The table lists the maximum atomic spin moment and gap between filled and empty levels of 9 point defects in crystals that contain chromium, calculated with PBE in SIESTA. Structures: relaxed with PBEsol before the calculations reported here.

| crystal | crystal structure | defect | max. spin moment of an atom (μB) | gap between filled and empty levels (eV) |
|---|---|---|---|---|
| K3NaCr2O8 | P-3m1 | 4.17% Br | 0.830 | 0.00 |
| CrGaO3 | R32 | Ga-on-Cr antisite, cell of 40 atoms | 2.631 | 1.81 |
| CrAsBr | R3m | C interstitial, cell of 25 atoms | 2.728 | 0.08 |
| CrH12IN4Cl2 | C2/m | S-doped, cell of 40 atoms | 2.785 | 0.14 |
| NaCrO2 | R-3m | S-doped, cell of 28 atoms | 2.798 | 1.42 |
| CrBO3 | R-3c | O interstitial, cell of 41 atoms | 2.829 | 1.41 |
| CrGeTe3 | – | 25% Al, sheet | 3.297 | 0.58 |
| CrFeO3 | R32 | Fe vacancy, cell of 39 atoms | 3.732 | 0.00 |
| MnCr2S4 | spinel | S interstitial, cell of 29 atoms | 4.221 | 0.19 |

The maximum atomic spin moment ranges from 0.830 μB for K3NaCr2O8 with 4.17% Br to 4.221 μB for the S interstitial in MnCr2S4. In this table, maximum atomic spin moment and gap between filled and empty levels show no clear relation. A near-equal maximum atomic spin moment (2.785 μB against 2.829 μB) does not give S-doped CrH12IN4Cl2 and the O interstitial in CrBO3 a similar gap between filled and empty levels. It is 0.14 eV for S-doped CrH12IN4Cl2 and 1.41 eV for the O interstitial in CrBO3.